### Maximum gap near the Fermi level and distance to the site's neighbours in a set of point defects in crystals that contain oxygen

We used VASP 6.6.1 with SOGGA to calculate the maximum gap near the Fermi level and distance to the site's neighbours of 11 point defects in crystals that contain oxygen. The table shows what came out.

```
crystal  crystal structure                      defect  max. gap near the Fermi level (eV)  mean distance to neighbours (Å)
HfNb3O6                R-3  Zr-doped, cell of 40 atoms                                0.96                            2.097
MgMoO4                P2/c  Ta-doped, cell of 24 atoms                                2.59                            1.922
MgO2                  Pa-3  Se-doped, cell of 48 atoms                                2.93                            1.823
HfSiO4            I4_1/amd  Pd-doped, cell of 48 atoms                                3.58                            2.222
Bi2SeO2             I4/mmm  Ta-doped, cell of 25 atoms                                0.76                            1.944
GeO2              P4_2/mnm  Pt-doped, cell of 24 atoms                                1.32                            1.973
AlCuO2            P6_3/mmc                      25% Pb                                0.38                            2.307
TiO2              P4_2/mnm  Pt-doped, cell of 24 atoms                                0.91                            1.993
SrTiO3              I4/mcm  Se-doped, cell of 40 atoms                                0.97                            2.000
ZrO2                P2_1/c  Pt-doped, cell of 24 atoms                                2.16                            2.153
Ba2SnO4             I4/mmm  Bi-doped, cell of 35 atoms                                1.76                            2.190
```

The distance to the site's neighbours and the maximum gap near the Fermi level do not seem to be connected in any clear way here. Pd-doped HfSiO4 comes out with the largest maximum gap near the Fermi level in the table, 3.58 eV, while AlCuO2 with 25% Pb has the smallest, 0.38 eV.